For this table we took 14 crystals that contain cadmium and ran AM05 calculations in Elk to get their band gaps. All the crystal structures had been relaxed beforehand with PBEsol, and those were the structures the calculations used. The mean atomic mass in the table was not a calculated result. It followed directly from the formula.

| crystal | mean atomic mass (u) | band gap (eV) |
|---|---|---|
| CdTe (zinc blende) | 120.0 | 0.72 |
| HgCdSe2 (P6_3mc) | 117.7 | 0.00 |
| Cd3Pd (Cu3Au type) | 110.9 | 0.00 |
| ScTaCd2As2 (F222) | 100.1 | 0.00 |
| CdSnSe2 (P4/mmm) | 97.3 | 0.00 |
| ZnCdTeSe (P3m1) | 96.1 | 0.00 |
| CdSe (zinc blende) | 95.7 | 0.58 |
| Cd4Se3S (P-43m) | 89.8 | 0.68 |
| CdS (zinc blende) | 72.2 | 1.12 |
| ZnCdSeS (P3m1) | 72.2 | 1.23 |
| MgCd3SeS3 (R3m) | 67.1 | 1.46 |
| BeCd3SeS3 (R3m) | 65.2 | 1.57 |
| CsCdF3 (cubic perovskite) | 60.5 | 3.33 |
| RbCdF3 (cubic perovskite) | 51.0 | 3.17 |

Down the group, CdS 1.12 eV, CdSe 0.58 eV, CdTe 0.72 eV, the band gap went up at some steps and down at others. Crystals whose mean atomic mass was higher usually had a band gap that was smaller, with some exceptions. An exception we marked was CdTe. Its mean atomic mass of 120.0 u was higher than the 96.1 u of ZnCdTeSe, but its band gap of 0.72 eV came out larger than the 0.00 eV of ZnCdTeSe.